**Table of distance to the site's neighbours and substitution energy for point defects in crystals that contain gallium**

For 16 point defects in crystals that contain gallium, the table shows the distance to the site's neighbours and substitution energy. These were obtained from SevenNet-l3i5 calculations in SevenNet 0.13.0.

```
crystal	crystal structure	defect	mean distance to neighbours (Å)	substitution energy (eV)
Ba2MgGa7	P-4m2	Ag-doped, cell of 40 atoms	2.6958	0.1
GaS	–	Sn-doped, sheet, cell of 36 atoms	2.5369	0.5
AlGaCl6	–	Zn-doped, sheet, cell of 32 atoms	2.4825	0.8
GaCuTe2	R-3m	Pb-doped, cell of 28 atoms	3.1087	-0.1
Ga5Pd	I4/mcm	Ni-doped, cell of 24 atoms	2.6199	0.5
AlGaO3	R32	Cl-doped, cell of 40 atoms	2.2522	5.1
Al2GaAsP2	P3m1	Zn-doped, cell of 24 atoms	2.4263	0.7
GaIn3P4	Amm2	Al-doped, cell of 32 atoms	2.4285	-0.5
Al2GaN3	P3m1	Mg-doped, cell of 48 atoms	2.0456	2.6
AlGaIn2O6	P-6m2	Sn-doped, cell of 30 atoms	2.1515	0.7
Al2Ga4As3P3	Pm	Si-doped, cell of 24 atoms	2.4286	1.7
TiGa5Co	P4/mmm	Zr-doped, cell of 28 atoms	2.9406	-0.6
YGaO3	Pnma	S-doped, cell of 40 atoms	2.4199	3.9
YGa2	P6/mmm	Al-doped, cell of 24 atoms	2.4175	0.2
AlGa5N6	R3	P-doped, cell of 48 atoms	2.1974	2.8
GaInTe2	I4/mcm	Pb-doped, cell of 32 atoms	3.5595	0.0
```

At the top of the range in substitution energy stands Cl-doped AlGaO3, with 5.1 eV. At the bottom stands Zr-doped TiGa5Co, with −0.6 eV. In most cases, a larger distance to the site's neighbours goes with a lower substitution energy. Compare Zn-doped AlGaCl6 with Al-doped YGa2. The distance to the site's neighbours is larger for Zn-doped AlGaCl6 (2.4825 Å) than for Al-doped YGa2 (2.4175 Å). Still, the substitution energy of Zn-doped AlGaCl6 is higher, at 0.8 eV against 0.2 eV. Ni-doped Ga5Pd is another exception. Its distance to the site's neighbours is larger than that of Al-doped GaIn3P4, at 2.6199 Å against 2.4285 Å. Yet its substitution energy is higher, at 0.5 eV against −0.5 eV. For Zn-doped Al2GaAsP2 and S-doped YGaO3, the distance to the site's neighbours is nearly the same, 2.4263 Å against 2.4199 Å. The substitution energy differs clearly, 0.7 eV against 3.9 eV.

Only neutral defects are considered. Atoms removed or added are exchanged with the pure elements.